Results for crystals of space group P6_3/mcm that contain antimony: formation energy, lattice parameter c and volume per atom

Calculated values of formation energy, lattice parameter c and volume per atom follow for 9 crystals of space group P6_3/mcm that contain antimony. Method: PBE+U. Program: VASP.

| crystal | formation energy (eV/atom) | c (Å) | volume per atom (Å³) |
|---|---|---|---|
| Gd3CrSb5 | -0.657 | 6.30 | 25.90 |
| Eu3ZrBi3Sb2 | -0.676 | 6.54 | 30.55 |
| Gd3NbSb5 | -0.757 | 6.22 | 26.02 |
| Eu5MgSb3 | -0.817 | 7.08 | 32.61 |
| Gd3TiSb5 | -0.850 | 6.25 | 25.96 |
| Eu5CuSb3 | -0.855 | 7.32 | 32.28 |
| Nd2Gd3Sb3 | -0.930 | 6.49 | 29.67 |
| Sm2Eu3Sb3 | -0.945 | 6.83 | 32.51 |
| Nd2Eu3Sb3 | -0.956 | 6.89 | 33.23 |

The volume per atom and the lattice parameter c broadly rise together in this table. Not every pair follows the tendency. Gd3NbSb5 has a larger volume per atom than Gd3CrSb5 (26.02 Å³ and 25.90 Å³), but its lattice parameter c is smaller (6.22 Å and 6.30 Å). Likewise for Nd2Eu3Sb3 and Eu5CuSb3. The volume per atom of Nd2Eu3Sb3 is larger (33.23 Å³ against 32.28 Å³), but its lattice parameter c is smaller (6.89 Å against 7.32 Å). Of the crystals listed, Eu5CuSb3 has the largest lattice parameter c (7.32 Å). The smallest belongs to Gd3NbSb5 (6.22 Å).